**Bulk modulus, longitudinal speed of sound and elastic constant C44 for a set of crystals of space group I-4 that contain oxygen**

The table lists the bulk modulus, longitudinal speed of sound and elastic constant C44 of 13 crystals of space group I-4 that contain oxygen, calculated with PET-OMat-S in UPET 0.3.1.

| crystal | bulk modulus (GPa) | longitudinal speed of sound (km/s) | C44 (GPa) |
|---|---|---|---|
| BaCaWMoO8 | 61.4 | 4.2 | 21 |
| BaCaMo2O8 | 61.1 | 4.5 | 21 |
| WMoPb2O8 | 66.1 | 3.6 | 21 |
| Na4VO4 | 34.0 | 5.1 | 23 |
| LiMnAsO4 | 49.8 | 4.7 | 26 |
| Li4VO4 | 56.0 | 6.4 | 30 |
| LiPbBO4 | 70.6 | 4.5 | 40 |
| VCu4O4 | 105.6 | 4.8 | 40 |
| LiZnPO4 | 62.5 | 5.6 | 40 |
| BeSO4 | 34.1 | 6.0 | 46 |
| LiSnBO4 | 77.0 | 5.7 | 48 |
| BAsO4 | 52.5 | 5.7 | 56 |
| BPO4 | 60.2 | 7.5 | 81 |

Longitudinal speed of sound and elastic constant C44 are positively correlated in this set: crystals whose longitudinal speed of sound is higher mostly have a higher elastic constant C44. One exception concerns Na4VO4 and LiPbBO4. The longitudinal speed of sound is higher for Na4VO4 (5.1 km/s) than for LiPbBO4 (4.5 km/s), whereas the elastic constant C44 is lower for Na4VO4 (23 GPa) than for LiPbBO4 (40 GPa). For the crystals that contain boron, 4 in number, the elastic constant C44 averages 56 GPa. The others average 30 GPa. Whether each of these crystals can actually be made is not established by such calculations. Some are known only on paper.